Maximum atomic spin moments across a set of crystals that contain cobalt

The table below lists the calculated maximum atomic spin moments of 11 crystals that contain cobalt, obtained with WC in FLEUR. The structures used here come from a prior relaxation with LDA. Unlike the other columns, the mean atomic mass comes from the formula alone rather than from the calculations.

```
crystal            max. spin moment of an atom (μB)  mean atomic mass (u)
CoRh (Cmmm)                                   1.879                    81
Co2CuAg (Pmm2)                                1.658                    72
Fe3Co3Si2 (R3m)                               2.620                    50
Fe2CoNi (P4/mmm)                              1.953                    57
CoCu (WC type)                                1.508                    61
MnCoAgSn (F-43m)                              3.402                    85
Zn2Co4AgAu (P2/m)                             1.498                    84
CdCoF4 (P4/mmm)                               2.650                    41
Co4Cu3Ag (P-6m2)                              1.598                    67
Fe2CoNiB2 (Fmm2)                              1.436                    42
ZnCo2Ag (C2/m)                                1.481                    73
```

The maximum atomic spin moment does not follow the mean atomic mass in any clear way across this set. With a mean atomic mass of 85 u for MnCoAgSn and 84 u for Zn2Co4AgAu, the two are almost alike in this respect, but their maximum atomic spin moment is quite different: 3.402 μB against 1.498 μB.